### Minimum direct gap, density and volume per atom of crystals that contain hafnium from calculation

For 15 crystals that contain hafnium, the minimum direct gap, density and volume per atom listed here were calculated with vdW-DF-C09, using SIESTA.

| crystal | minimum direct gap (eV) | density (g/cm³) | volume per atom (Å³) |
|---|---|---|---|
| HfSeS (P-3m1) | 1.1 | 6.955 | 23.0 |
| SrHfO3 (I4/mcm) | 4.1 | 7.717 | 13.5 |
| ZrHfS4 (P-4m2) | 0.8 | 5.489 | 20.1 |
| HfPbO3 (cubic perovskite) | 2.4 | 10.246 | 14.1 |
| ZrHfO4 (P-4m2) | 4.2 | 8.332 | 11.1 |
| HfS2 (Pa-3) | 0.5 | 6.668 | 20.1 |
| HfO2 (Pca2_1) | 4.5 | 10.597 | 11.0 |
| HfAlGaMoO8 (Cm) | 1.8 | 5.558 | 12.4 |
| HfCdMoO6 (P312) | 2.3 | 7.093 | 12.6 |
| ZrHf2Se5S (P3m1) | 1.0 | 6.659 | 24.2 |
| SrHfO3 (P4/mbm) | 3.8 | 7.693 | 13.6 |
| HfPtS4 (P2/m) | 0.8 | 7.072 | 19.6 |
| Hf2GeO6 (C222) | 4.5 | 4.497 | 21.6 |
| ZrHf2Se3S3 (Cm) | 0.6 | 6.255 | 23.0 |
| Hf2CN4 (P-3m1) | 2.7 | 8.280 | 12.2 |

The volume per atom ranges from 11.0 Å³ for HfO2 to 24.2 Å³ for ZrHf2Se5S. A higher density is, for the most part, accompanied by a smaller volume per atom.

For HfPtS4, the density of 7.072 g/cm³ exceeds the 5.558 g/cm³ of HfAlGaMoO8, yet its volume per atom is larger, 19.6 Å³ against 12.4 Å³, contrary to the trend. Heavier atoms explain why HfPtS4 is denser than HfAlGaMoO8: its mean atomic mass is 84 u, against 42 u, while its volume per atom is the larger.